Table of formation energy and mean nearest-neighbour distance for crystals that contain aluminium

We look at 7 crystals that contain aluminium. The table gives their formation energy and mean nearest-neighbour distance. The values were calculated in VASP with vdW-DF2. The mean atomic mass does not come from the calculations. It is found from the formula alone.

```
crystal     structure  formation energy (eV/atom)  mean nearest-neighbour distance (Å)  mean atomic mass (u)
ZrTa3Al2C2       P3m1                      −0.551                               2.4069                    89
ZrNb3Al2C2       P3m1                      −0.572                               2.4143                    56
ZrHf3Al2C2       P3m1                      −0.709                               2.4932                    88
LiAlO2            R3m                      −2.909                               1.7953                    16
Al2O3            R-3c                      −3.408                               1.8866                    20
Al2O3          Cmc2_1                      −3.442                               1.7482                    20
Al2O3            C2/m                      −3.445                               1.8161                    20
```

Of all the crystals, ZrHf3Al2C2 has the largest mean nearest-neighbour distance. It is 2.4932 Å. At the other end stands Al2O3 (Cmc2_1), with 1.7482 Å. Crystals with a higher mean atomic mass mostly have a larger mean nearest-neighbour distance as well. The trend fails for ZrTa3Al2C2 and ZrNb3Al2C2. Their mean atomic mass values are 89 u and 56 u. Their mean nearest-neighbour distance values are 2.4069 Å and 2.4143 Å. The mean nearest-neighbour distance of ZrTa3Al2C2 is smaller, although its mean atomic mass is higher.